Films that contain aluminium: mean nearest-neighbour distance and band gap

This covers 11 films that contain aluminium. The mean nearest-neighbour distance and band gap in the table were all obtained from PBE calculations in VASP.

```json
[
  {"crystal": "Al3Rh(110)", "crystal structure": "P4/mmm", "film": "6.1 Å", "mean nearest-neighbour distance (Å)": 2.62, "band gap (eV)": 0.0},
  {"crystal": "AlNi3Si2(001)", "crystal structure": "–", "film": "8 Å, Al at the surface", "mean nearest-neighbour distance (Å)": 2.29, "band gap (eV)": 0.0},
  {"crystal": "TiAl2(100)", "crystal structure": "Cmmm", "film": "11.8 Å", "mean nearest-neighbour distance (Å)": 2.75, "band gap (eV)": 0.0},
  {"crystal": "TiAlMo2(001)", "crystal structure": "–", "film": "10 Å, Al at the surface", "mean nearest-neighbour distance (Å)": 2.66, "band gap (eV)": 0.0},
  {"crystal": "Ca2Sc4Al3(11-20)", "crystal structure": "–", "film": "7 Å, Ca at the surface", "mean nearest-neighbour distance (Å)": 2.90, "band gap (eV)": 0.0},
  {"crystal": "TiAlAgRu(110)", "crystal structure": "F-43m", "film": "6.6 Å", "mean nearest-neighbour distance (Å)": 2.63, "band gap (eV)": 0.0},
  {"crystal": "AlB2P3(11-20)", "crystal structure": "P3m1", "film": "5.1 Å", "mean nearest-neighbour distance (Å)": 2.01, "band gap (eV)": 0.0},
  {"crystal": "Al2InAs3(010)", "crystal structure": "Imm2", "film": "12.4 Å", "mean nearest-neighbour distance (Å)": 2.50, "band gap (eV)": 0.9},
  {"crystal": "Sc3AlIn2N6(100)", "crystal structure": "C2/m", "film": "6.8 Å", "mean nearest-neighbour distance (Å)": 2.16, "band gap (eV)": 1.4},
  {"crystal": "ScAlGaN3(010)", "crystal structure": "Imm2", "film": "6.6 Å", "mean nearest-neighbour distance (Å)": 2.09, "band gap (eV)": 1.9},
  {"crystal": "AlGa2P2N(010)", "crystal structure": "Cm", "film": "3.7 Å", "mean nearest-neighbour distance (Å)": 2.00, "band gap (eV)": 2.2}
]
```

Of all the crystals listed, Ca2Sc4Al3(11-20) has the largest mean nearest-neighbour distance and AlGa2P2N(010) the smallest mean nearest-neighbour distance: 2.90 Å and 2.00 Å, respectively. As a rule, a larger mean nearest-neighbour distance goes along with a smaller band gap in this table, though it doesn't hold for every pair.

It doesn't hold for Al2InAs3(010) and AlB2P3(11-20). With 2.50 Å against 2.01 Å, Al2InAs3(010) has the larger mean nearest-neighbour distance of the two, yet its band gap (0.9 eV) is larger than that of AlB2P3(11-20) (0.0 eV). A similar mean nearest-neighbour distance doesn't mean a similar band gap here. AlB2P3(11-20) and AlGa2P2N(010) have 2.01 Å and 2.00 Å, but 0.0 eV and 2.2 eV.